# Band gap, ionisation energy and electron affinity of films that contain hafnium from calculation

For 11 films that contain hafnium, the band gap, ionisation energy and electron affinity given in the table were obtained from HSE06@PBE calculations performed with GPAW 26.7.0. All calculations were carried out on structures that had been relaxed beforehand using PBE.

```
crystal	crystal structure	film	band gap (eV)	ionisation energy (eV)	electron affinity (eV)
HfSnS4(110)	Imma	7.8 Å	1.7	6.83	5.1
HfAl2CdO6(11-20)	P-3m1	6.8 Å	3.7	6.74	3.0
HfPbS3(010)	Pnma	3.8 Å	3.4	7.05	3.6
HfSnO4(100)	P-42_1m	7.3 Å	3.9	9.01	5.1
HfO2(010)	Pca2_1	5.0 Å	5.2	8.39	3.2
Zr2HfO6(010)	–	8 Å, Hf at the surface	3.5	5.09	1.6
Li2HfF6(11-20)	P-31m	10.1 Å	7.0	9.42	2.4
HfGeO4(001)	I4_1/a	7.9 Å	5.2	8.85	3.7
Sr2ZrHfO6(001)	P2_1/c	5.9 Å	4.7	6.20	1.5
HfSiC2(11-20)	P6_3mc	8.3 Å	1.8	4.24	2.4
ZrHf3O8(010)	Immm	10.3 Å	4.5	8.21	3.7
```

The ionisation energy is highest for Li2HfF6(11-20) (9.42 eV) and lowest for HfSiC2(11-20) (4.24 eV). In general, a higher ionisation energy goes along with a larger band gap in this set. Not all pairs follow the trend. For HfSnS4(110), the ionisation energy is higher than for Zr2HfO6(010) (6.83 eV against 5.09 eV), while the band gap of HfSnS4(110) (1.7 eV) is smaller than that of Zr2HfO6(010) (3.5 eV). An additional exception appears for HfPbS3(010) and Sr2ZrHfO6(001), where the higher ionisation energy belongs to HfPbS3(010) (7.05 eV, as opposed to 6.20 eV) even though the band gap of HfPbS3(010) is smaller (3.4 eV compared with 4.7 eV).